**Table of Young's modulus, volume per atom and bulk modulus for crystals of space group P-3m1 that contain fluorine**

For 20 crystals of space group P-3m1 that contain fluorine, the Young's modulus, volume per atom and bulk modulus were calculated with PET-MAD-S 1.6 using UPET. The results are given in the table below.

| crystal | Young's modulus (GPa) | volume per atom (Å³) | bulk modulus (GPa) |
|---|---|---|---|
| K9Te3H2F | 31 | 29.52 | 19 |
| Rb4NbGaF12 | 28 | 17.06 | 20 |
| Rb4TaGaF12 | 31 | 16.97 | 21 |
| K9Te3HF2 | 34 | 29.08 | 21 |
| Rb4VGaF12 | 30 | 16.45 | 21 |
| CsRbZrF6 | 35 | 18.45 | 28 |
| RbKZrF6 | 41 | 16.47 | 30 |
| Rb2LiRhF6 | 30 | 15.27 | 30 |
| Rb4TiPtF12 | 41 | 16.06 | 31 |
| Li2AgHF2 | 54 | 10.07 | 57 |
| Ba2CaF6 | 67 | 17.69 | 65 |
| Ca2NF | 78 | 15.57 | 72 |
| K3Mg2CdF9 | 97 | 13.82 | 73 |
| BaCa2F6 | 77 | 15.55 | 74 |
| Ca2PbF6 | 87 | 14.81 | 79 |
| SrCa2F6 | 101 | 14.41 | 80 |
| Ca2MgF6 | 95 | 12.30 | 92 |
| AlIn2F9 | 119 | 15.47 | 108 |
| Al2InF9 | 149 | 13.50 | 118 |
| Al2GaF9 | 184 | 12.18 | 129 |

The volume per atom was largest for K9Te3H2F (29.52 Å³) and smallest for Li2AgHF2 (10.07 Å³). When the crystals were compared pairwise, the one with the larger volume per atom usually had the lower bulk modulus. For AlIn2F9 and Li2AgHF2, the relation was reversed: AlIn2F9 had the larger volume per atom (15.47 Å³, compared with 10.07 Å³), yet its bulk modulus (108 GPa) was higher than that of Li2AgHF2 (57 GPa). Another exception concerned Ba2CaF6 and Rb4VGaF12. The volume per atom of Ba2CaF6, 17.69 Å³, was larger than the 16.45 Å³ of Rb4VGaF12, whereas its bulk modulus, 65 GPa, was higher than the 21 GPa found for Rb4VGaF12. Although the volume per atom of Rb2LiRhF6 (15.27 Å³) was close to that of AlIn2F9 (15.47 Å³), the bulk modulus differed markedly, at 30 GPa against 108 GPa. In the series Rb4VGaF12 16.45 Å³, Rb4NbGaF12 17.06 Å³, Rb4TaGaF12 16.97 Å³, where only one element changed down a group, the volume per atom did not change monotonically. The mean volume per atom was 22.89 Å³ among the 3 crystals that contain hydrogen and 15.41 Å³ among those that did not. These results do not indicate whether every crystal can be made. Some of the structures exist only as theoretical proposals.